Titanium-doped crystals and their distance to the site's neighbours, density of states near the Fermi level and change in volume per atom

What we had here were 8 titanium-doped crystals, and for each of them we calculated the distance to the site's neighbours, density of states near the Fermi level and change in volume per atom with PBEsol, using Quantum ESPRESSO 7.5.

```
crystal  crystal structure                      defect  mean distance to neighbours (Å)  DOS within 0.4 eV of the Fermi level (states/eV per atom)  change in volume (%)
HfNbC2                R-3m  Ti-doped, cell of 28 atoms                           2.2171                                                       0.29                 -0.53
WMoN2                 P3m1  Ti-doped, cell of 32 atoms                           2.1448                                                       0.42                 -0.49
ZrN              rock salt  Ti-doped, cell of 32 atoms                           2.2216                                                       0.32                 -1.15
HfTaC2                R-3m  Ti-doped, cell of 28 atoms                           2.2388                                                       0.27                 -1.20
HfMo2          cubic Laves  Ti-doped, cell of 24 atoms                           3.1215                                                       0.59                 -0.75
ZrHfN2               P-6m2  Ti-doped, cell of 36 atoms                           2.2207                                                       0.26                 -0.88
HfVO4                 Cmmm  Ti-doped, cell of 24 atoms                           1.9590                                                       0.42                 -2.31
MgZn2          cubic Laves  Ti-doped, cell of 24 atoms                           2.9668                                                       0.33                 -1.46
```

Between change in volume per atom and density of states near the Fermi level we found no clear relation in this table.